Using VASP, the density, formation energy and volume per atom were calculated at the LDA level for 9 crystals that contain lanthanum, and the values are summarised in the following table.

| crystal | structure | density (g/cm³) | formation energy (eV/atom) | volume per atom (Å³) |
|---|---|---|---|---|
| LaY | WC type | 6.043 | 0.043 | 31.3 |
| La3Sc | P6_3/mmc | 6.350 | 0.060 | 30.2 |
| La3YSe4 | Pm-3m | 6.609 | -1.989 | 25.8 |
| LaEuGe4 | P6/mmm | 7.328 | -0.664 | 22.0 |
| Sr2LaNbO6 | P4/mmm | 5.419 | -3.052 | 15.4 |
| BaLaZr2O6 | Fm-3m | 6.534 | -3.583 | 14.1 |
| LaLuO3 | P3m1 | 8.758 | -3.889 | 13.7 |
| LaNiBN | P4/nmm | 7.459 | -1.148 | 12.4 |
| La2TiNiO6 | Fm-3m | 7.058 | -3.178 | 11.3 |

Crystals with a larger volume per atom generally have a higher formation energy as well. This tendency is not without exceptions. Sr2LaNbO6 has a larger volume per atom than LaNiBN (15.4 Å³ against 12.4 Å³), yet its formation energy is lower (-3.052 eV/atom against -1.148 eV/atom).